The table below lists the minimum optical phonon frequency and density of 7 crystals that contain molybdenum, as calculated with PBEsol in Quantum ESPRESSO.

| crystal | min. optical phonon at Γ (cm⁻¹) | density (g/cm³) |
|---|---|---|
| VMoSiC (P3m1) | 210.5 | 6.66 |
| TiMo2 (CdI2 type) | 195.2 | 8.68 |
| NaMoO2 (R-3m) | 190.8 | 6.15 |
| TaNbMo2 (Heusler) | 189.1 | 11.88 |
| WMoN2 (Pmm2) | 109.0 | 12.77 |
| RuMoSiC (P3m1) | 101.7 | 8.33 |
| WMoO6 (Pmm2) | -287.5 | 5.60 |

Looking at the minimum optical phonon frequency column, VMoSiC stands at the top with 210.5 cm⁻¹, whereas WMoO6, at -287.5 cm⁻¹, has the lowest minimum optical phonon frequency of the table. The values for minimum optical phonon frequency and density appear unrelated in this table. A similar minimum optical phonon frequency, 190.8 cm⁻¹ for NaMoO2 and 189.1 cm⁻¹ for TaNbMo2, does not lead to a similar density here: the values are 6.15 g/cm³ and 11.88 g/cm³.

In the phonon table, a negative frequency stands for an imaginary one, which means that the structure is not stable in this form.